Using FLEUR, the Fermi velocities of 7 crystals with the fluorite structure that contain silicon were calculated with WC. The results are set out in the table below. Before these calculations, the structures were relaxed with PBEsol. The mean atomic mass follows from the formula of each crystal and is not among the calculated results.

\begin{tabular}{lrr}
\hline
crystal & mean Fermi velocity (×10⁵ m/s) & mean atomic mass (u) \\
\hline
CaSi2 & 6.13 & 32.08 \\
TiSi2 & 3.14 & 34.68 \\
NiSi2 & 6.69 & 38.29 \\
CoSi2 & 7.62 & 38.37 \\
MoSi2 & 4.26 & 50.71 \\
RuSi2 & 5.13 & 52.41 \\
HfSi2 & 5.20 & 78.22 \\
\hline
\end{tabular}

Knowing the Fermi velocity of a crystal in this table tells us little about its mean atomic mass. No crystal in the table exceeds CoSi2 in Fermi velocity, which reaches 7.62 ×10⁵ m/s there, and none falls below TiSi2, at 3.14 ×10⁵ m/s. A similar Fermi velocity does not mean a similar mean atomic mass. For RuSi2 the values are 5.13 ×10⁵ m/s and 52.41 u, for HfSi2 they are 5.20 ×10⁵ m/s and 78.22 u.